Results for films that contain tin: ionisation energy, minimum direct gap and electron affinity

The table below lists ionisation energy, minimum direct gap and electron affinity for 11 films that contain tin. All values were calculated at the SCAN level with VASP. All calculations used geometries relaxed beforehand with PBE.

| crystal | crystal structure | film | ionisation energy (eV) | minimum direct gap (eV) | electron affinity (eV) |
|---|---|---|---|---|---|
| SiGe2Sn(100) | C2/m | 20.5 Å, H-capped | 4.43 | 0.190 | 4.2 |
| SnTe(001) | rock salt | 19.2 Å | 4.17 | 0.390 | 3.8 |
| Sn4PbTe5(110) | I4/mmm | 9.7 Å | 4.30 | 0.400 | 3.9 |
| BeSnAs2(11-20) | R3m | 8.0 Å | 5.11 | 0.628 | 4.6 |
| Si2Sn(100) | C2/m | 18.5 Å, H-capped | 4.57 | 0.729 | 3.9 |
| GeSnTeS(11-20) | R3m | 8.3 Å | 4.99 | 1.152 | 4.0 |
| GeSnO4(010) | Cmmm | 13.3 Å | 7.81 | 1.188 | 6.7 |
| Sn2SeS(100) | Pmn2_1 | 8.2 Å | 5.26 | 1.208 | 4.1 |
| TiSnO4(100) | Cmmm | 10.0 Å | 7.85 | 1.376 | 6.5 |
| SnPbSe2(100) | P4/nmm | 4.3 Å | 4.94 | 1.644 | 3.4 |
| SnO2(0001) | P3_221 | 6.4 Å | 8.40 | 1.822 | 6.7 |

At the upper end of the minimum direct gap range is SnO2(0001) with 1.822 eV. At the lower end is SiGe2Sn(100) with 0.190 eV. In general, the minimum direct gap is larger where the ionisation energy is higher. The relation is a tendency, not a rule.

GeSnO4(010) and SnPbSe2(100) do not follow this tendency. GeSnO4(010) has the higher ionisation energy (7.81 eV against 4.94 eV), but its minimum direct gap (1.188 eV) is smaller than that of SnPbSe2(100) (1.644 eV). Averaged over the 3 crystals that contain oxygen, the minimum direct gap is 1.462 eV, against 0.793 eV for the remaining crystals.